The table lists the volume per atom and Young's modulus of 6 crystals of space group C2/m, as calculated with LDA in VASP 6.6.1.

| crystal | volume per atom (Å³) | Young's modulus (GPa) |
|---|---|---|
| Cs5KCl6 | 30.427 | 35.77 |
| Sb4Te5Se | 30.018 | 66.55 |
| ZnSnO3 | 11.886 | 130.86 |
| AlInO3 | 10.623 | 135.01 |
| Li3AlGa2O6 | 8.295 | 238.38 |
| Li2TaNbN4 | 9.976 | 261.60 |

The largest volume per atom in the table is found for Cs5KCl6 (30.427 Å³), the smallest for Li3AlGa2O6 (8.295 Å³). A tendency is seen for the volume per atom to be smaller in crystals whose Young's modulus is higher. This does not hold for Li2TaNbN4 and Li3AlGa2O6. The Young's modulus of Li2TaNbN4 is higher, 261.60 GPa against 238.38 GPa, while its volume per atom is larger, 9.976 Å³ against 8.295 Å³. Averaged over the 3 crystals that contain oxygen, the volume per atom is 10.268 Å³. Over the other crystals it is 23.474 Å³. Slightly too high densities are to be expected with LDA, since it usually gives volumes slightly smaller than measured.